### Crystals of space group R3 that contain germanium: mean nearest-neighbour distance, density and band gap

Table entries give the mean nearest-neighbour distance, density and band gap for 8 crystals of space group R3 that contain germanium. These values come from r2SCAN calculations carried out in VASP 6.6.1.

```
crystal      mean nearest-neighbour distance (Å)  density (g/cm³)  band gap (eV)
SiGe7                                     2.4470              5.4            0.0
SiGe                                      2.4072              4.3            0.0
Co4Si3Ge                                  2.3105              7.5            0.0
Hg2Ge2N3Cl3                               2.1384              6.7            0.6
Cd2Ge2N3Cl3                               2.1344              5.1            1.4
Si6GeC                                    2.1336              3.3            0.0
Zn2Ge2N3Cl3                               2.0714              4.8            1.7
Ge7C5                                     1.8595              5.7            0.7
```

- Where the band gap is larger, the mean nearest-neighbour distance is mostly smaller.
- The tendency does not hold for Hg2Ge2N3Cl3 and Si6GeC: Hg2Ge2N3Cl3 has the larger band gap, 0.6 eV against 0.0 eV, but a larger mean nearest-neighbour distance, 2.1384 Å against 2.1336 Å.
- The mean band gap is 0.0 eV for the 4 crystals that contain silicon. It is 1.1 eV for all other crystals in the table.